## Results for crystals with the cubic perovskite structure that contain oxygen: effective electron mass, effective hole mass and lattice parameter a

Below are effective electron mass, effective hole mass and lattice parameter a for 8 crystals with the cubic perovskite structure that contain oxygen. These are calculated values, obtained with PBEsol in VASP 6.6.1.

```
crystal  electron mass (mₑ)  hole mass (mₑ)  a (Å)
TaAgO3                0.323            1.60   3.95
CaSiO3                0.383            0.86   3.57
YGaO3                 0.479            0.79   3.79
YAlO3                 0.446            0.72   3.68
YBO3                  0.512            0.69   3.44
ScAlO3                0.590            0.63   3.61
HfSnO3                0.239            0.37   4.09
ZrSnO3                0.240            0.37   4.13
```

The effective electron mass ranges from 0.239 mₑ for HfSnO3 to 0.590 mₑ for ScAlO3. Crystals with a larger lattice parameter a mostly have a smaller effective electron mass. The tendency does not hold for YGaO3 and CaSiO3. Here YGaO3 has the larger lattice parameter a, 3.79 Å against 3.57 Å, but a larger effective electron mass, 0.479 mₑ against 0.383 mₑ. Mean effective electron mass: 0.479 mₑ for the 3 crystals that contain yttrium, 0.355 mₑ for the rest.